This table holds calculated electron affinity and ionisation energy for 7 films with (001) faces. The method was PBE+D3(BJ), and the program was CP2K 2026.2. Geometry relaxation was done separately, using PBE.

| crystal | crystal structure | film | electron affinity (eV) | ionisation energy (eV) |
|---|---|---|---|---|
| CuP2(001) | P2_1/c | 13.9 Å | 5.2 | 5.3 |
| MgGeO3(001) | C2/c | 7.7 Å | 4.9 | 6.5 |
| MgSiO3(001) | C2/m | 5.6 Å | 3.9 | 6.6 |
| KSbS2(001) | C2/c | 5.9 Å | 3.5 | 5.0 |
| Mg2ZnO3(001) | Immm | 18.1 Å | 2.9 | 4.4 |
| CsGaS2(001) | C2/c | 5.5 Å | 2.2 | 4.9 |
| Rb5H4Cl(001) | I4/mmm | 12.4 Å | 0.8 | 3.6 |

Of all entries, CuP2(001) shows the largest electron affinity, 5.2 eV. At the other end is Rb5H4Cl(001), with 0.8 eV. A larger electron affinity usually goes with a higher ionisation energy in this table. The trend fails for CuP2(001) against MgSiO3(001). Electron affinity: 5.2 eV and 3.9 eV. Ionisation energy: 5.3 eV and 6.6 eV. The ionisation energy of CuP2(001) is lower despite the larger electron affinity.